Mean nearest-neighbour distance, minimum direct gap, ionisation energy and surface energy for a set of films with (100) faces

We report here the mean nearest-neighbour distance, minimum direct gap, ionisation energy and surface energy of 8 films with (100) faces. Each value comes from a PBE calculation run in VASP 6.6.1.

```
crystal          crystal structure    film  mean nearest-neighbour distance (Å)  minimum direct gap (eV)  ionisation energy (eV)  surface energy (J/m²)
CaMg2Sn2S5(100)             I4/mmm   8.0 Å                               2.5907                     1.48                   4.680                    0.3
Al3Ga2As5(100)                Imm2   8.1 Å                               2.4619                     1.17                   5.202                    0.7
Cs2PdI2F4(100)                C2/m   8.8 Å                               2.3905                     1.25                   6.174                    0.1
Na2BiSbO4(100)                  C2  14.7 Å                               2.1302                     1.50                   5.519                    0.4
HfO2(100)                     C2/m   6.3 Å                               1.9760                     3.20                   5.616                    1.6
GaAlN2(100)                 Pca2_1  13.7 Å                               1.8750                     2.21                   5.642                    1.8
MgSiO3(100)                   C2/m  20.8 Å                               1.7863                     3.19                   6.544                    0.9
SiGeO4(100)                P-42_1m   8.7 Å                               1.7799                     2.77                   8.356                    0.8
```

The highest surface energy in the table belongs to GaAlN2(100), at 1.8 J/m², and the lowest to Cs2PdI2F4(100), at 0.1 J/m². The minimum direct gap and the surface energy tend to rise together: a larger minimum direct gap usually comes with a higher surface energy. An exception is found in CaMg2Sn2S5(100) and Al3Ga2As5(100). The minimum direct gap is 1.48 eV for CaMg2Sn2S5(100) and 1.17 eV for Al3Ga2As5(100), so CaMg2Sn2S5(100) has the larger minimum direct gap, while its surface energy, 0.3 J/m², is lower than that of Al3Ga2As5(100), 0.7 J/m².